Electron affinity, mean nearest-neighbour distance, ionisation energy and minimum direct gap of films with (100) faces

We ran optB88-vdW calculations in CP2K for 8 films with (100) faces, and the table gives their electron affinity, mean nearest-neighbour distance, ionisation energy and minimum direct gap.

\begin{tabular}{lrrrrrr}
\hline
crystal & crystal structure & film & electron affinity (eV) & mean nearest-neighbour distance (Å) & ionisation energy (eV) & minimum direct gap (eV) \\
\hline
NaBF4(100) & Cmcm & 6.8 Å & 1.83 & 1.563 & 9.7 & 7.96 \\
TiO2(100) & I4\_1/amd & 3.8 Å & 5.14 & 1.845 & 7.7 & 3.03 \\
HfSnO4(100) & Cmmm & 10.2 Å & 6.68 & 2.035 & 7.5 & 0.92 \\
ZrO2(100) & P4\_2/nmc & 8.9 Å & 2.60 & 2.074 & 5.6 & 3.02 \\
RbAuI3(100) & C2/m & 11.7 Å & 4.66 & 2.904 & 5.2 & 0.57 \\
SrS3(100) & Aea2 & 6.7 Å & 3.98 & 2.329 & 4.9 & 0.96 \\
Sc2GeTe2Se2(100) & Imm2 & 8.5 Å & 4.30 & 2.687 & 4.9 & 0.63 \\
HfNF(100) & Pmn2\_1 & 8.3 Å & 2.53 & 2.017 & 4.6 & 2.03 \\
\hline
\end{tabular}

No crystal here exceeds the mean nearest-neighbour distance of RbAuI3(100), which is 2.904 Å, and none falls below that of NaBF4(100), which is 1.563 Å. In most pairs, the crystal with the larger minimum direct gap has the smaller mean nearest-neighbour distance. Compare ZrO2(100) with HfSnO4(100). With 3.02 eV, ZrO2(100) has a larger minimum direct gap than HfSnO4(100) (0.92 eV), and still its mean nearest-neighbour distance of 2.074 Å is larger than that of HfSnO4(100), which is 2.035 Å.